## Electron affinity, ionisation energy and minimum direct gap of films with (11-20) faces from calculation

For 13 films with (11-20) faces, the electron affinity, ionisation energy and minimum direct gap listed here were calculated with RPBE, using VASP. Structural relaxation preceded these calculations and was done with PBE.

```
crystal           crystal structure                    film  electron affinity (eV)  ionisation energy (eV)  minimum direct gap (eV)
BeGeAs2(11-20)                  R3m                   3.9 Å                   4.280                   5.267                    1.350
InBP2(11-20)                    R3m                   3.7 Å                   4.070                   5.289                    1.232
AlGa2N3(11-20)                 P3m1                   4.8 Å                   3.941                   5.254                    1.387
GeTe(11-20)                     R3m                   4.2 Å                   3.940                   4.496                    0.747
GeSn2C(11-20)                   R3m                   7.9 Å                   3.903                   4.112                    0.368
Ge3Sn(11-20)                    R3m        10.6 Å, H-capped                   3.899                   4.377                    0.478
Ga2InAs2P(11-20)               P3m1                  10.3 Å                   3.894                   4.916                    1.021
GaInSbAs(11-20)                 R3m                   8.8 Å                   3.892                   4.655                    0.763
GaAlSb2(11-20)                  R3m                   8.8 Å                   3.863                   4.631                    1.061
Cd2TeSe(11-20)                 P3m1                   6.8 Å                   3.812                   5.537                    1.725
MgZnSeS(11-20)                 P3m1                   8.1 Å                   3.323                   6.022                    2.699
ScInN2(11-20)                     –  7 Å, Sc at the surface                   3.096                   4.444                    1.470
SrCaBr4(11-20)                 R-3m                  10.4 Å                   2.022                   5.897                    3.875
```

Of the crystals listed, MgZnSeS(11-20) has the highest ionisation energy, 6.022 eV, and GeSn2C(11-20) the lowest, 4.112 eV. As a rule, the minimum direct gap tends to be larger where the ionisation energy is higher. For Ga2InAs2P(11-20), the ionisation energy of 4.916 eV exceeds the 4.444 eV of ScInN2(11-20), yet its minimum direct gap is smaller, 1.021 eV against 1.470 eV, contrary to the trend. In the comparison of InBP2(11-20) with AlGa2N3(11-20), the tendency is also broken. Here InBP2(11-20) shows the higher ionisation energy, 5.289 eV as opposed to 5.254 eV, but a minimum direct gap of 1.232 eV that is smaller than the 1.387 eV of AlGa2N3(11-20). On average, the ionisation energy is 4.563 eV for the 4 crystals that contain germanium, against 5.183 eV for the rest.